Computed distance to the site's neighbours and change in volume per atom of point defects in crystals that contain cadmium

Here are 6 point defects in crystals that contain cadmium with their distance to the site's neighbours and change in volume per atom. None of these numbers were measured. They come from RPBE calculations run in SIESTA.

| crystal | crystal structure | defect | mean distance to neighbours (Å) | change in volume (%) |
|---|---|---|---|---|
| SrCd | CsCl type | 12.5% In | 3.5204 | 1.486 |
| BaCaCd4Sb4 | P2/m | 25% Ga | 3.1458 | -0.190 |
| ZnCd5Se5S | Cm | 10% Au | 2.6840 | -0.739 |
| CdS | Imm2 | Mn-doped, −1% biaxial strain in the (110) plane, cell of 32 atoms | 2.4280 | -0.766 |
| CdHgTeS | Pmm2 | 12.5% Au, +2% biaxial strain in the (001) plane | 2.6940 | -0.804 |
| Cd2HgSeS2 | P3m1 | Al-doped, cell of 24 atoms | 2.4444 | -1.043 |

SrCd with 12.5% In has the largest change in volume per atom in the table, at 1.486 %. Al-doped Cd2HgSeS2 has the smallest, at -1.043 %. There is a clear trend. A larger distance to the site's neighbours tends to come with a larger change in volume per atom. A few crystals may break it. CdHgTeS with 12.5% Au and ZnCd5Se5S with 10% Au go against the trend. The distance to the site's neighbours is 2.6940 Å for CdHgTeS with 12.5% Au and 2.6840 Å for ZnCd5Se5S with 10% Au. But the change in volume per atom is -0.804 % for CdHgTeS with 12.5% Au and -0.739 % for ZnCd5Se5S with 10% Au, so it is smaller for CdHgTeS with 12.5% Au.